The following table holds calculated minimum direct gap and volume per atom for 12 crystals that contain carbon. We run all calculations with r2SCAN+D4 in the unnamed plane-wave code.

| crystal | minimum direct gap (eV) | volume per atom (Å³) |
|---|---|---|
| CsCN (Amm2) | 5.671 | 25.23 |
| H4CSN2 (Pnma) | 3.755 | 10.56 |
| SiC (R3m) | 3.520 | 10.26 |
| C5F4 (P2_1/c) | 3.260 | 12.01 |
| H3C4S (P2_1/c) | 2.812 | 11.55 |
| LiH3CS3 (Pna2_1) | 2.801 | 18.43 |
| H8C13S (P2/c) | 2.661 | 10.29 |
| AgCNO (Cmcm) | 2.616 | 14.76 |
| H4C9N2O (C2/m) | 1.786 | 9.64 |
| H5C9SClO (P-1) | 1.439 | 11.08 |
| HSeC2 (C2/c) | 1.135 | 15.27 |
| As2H2C9S2Cl2 (P-1) | 0.982 | 16.08 |

Across the table, minimum direct gap and volume per atom vary without a clear pattern between them. Of all crystals in the table, CsCN has the largest volume per atom (25.23 Å³) and H4C9N2O the smallest (9.64 Å³). A nearly equal minimum direct gap (2.812 eV for H3C4S, 2.801 eV for LiH3CS3) does not bring a similar volume per atom here, since the values are 11.55 Å³ and 18.43 Å³.